**Crystals of two elements, computed Poisson's ratio, minimum optical phonon frequency, volume per atom and bulk modulus**

For 11 crystals of two elements, Poisson's ratio, minimum optical phonon frequency, volume per atom and bulk modulus were calculated with EAM, using LAMMPS 22 Jul 2025. The results are tabulated below.

| crystal | Poisson's ratio | min. optical phonon at Γ (cm⁻¹) | volume per atom (Å³) | bulk modulus (GPa) |
|---|---|---|---|---|
| Au8Pt (I4/mmm) | 0.42 | 62.37 | 16.76 | 166 |
| AgW3 (R-3m) | 0.31 | 81.89 | 16.60 | 260 |
| Ag5Pt (P-3m1) | 0.36 | 32.63 | 16.40 | 118 |
| Au3Pd (Cu3Au type) | 0.41 | 84.92 | 16.39 | 174 |
| W4Mo3 (Fmm2) | 0.29 | 57.02 | 15.81 | 293 |
| AlPd7 (I4/mmm) | 0.38 | 89.10 | 14.94 | 169 |
| CoMo2 (I4/mcm) | 0.28 | 148.47 | 14.32 | 252 |
| Fe2Pd (C2/c) | 0.37 | 85.30 | 12.82 | 158 |
| CoPt (Pmma) | 0.39 | 80.80 | 12.72 | 225 |
| Ni5Pd2 (Immm) | 0.34 | 67.68 | 12.21 | 152 |
| Co5Pd (P-3m1) | 0.35 | 32.72 | 11.89 | 183 |

Sorting by minimum optical phonon frequency gives no recognisable pattern in bulk modulus. Of all entries, CoMo2 shows the highest minimum optical phonon frequency (148.47 cm⁻¹) and Ag5Pt the lowest (32.63 cm⁻¹).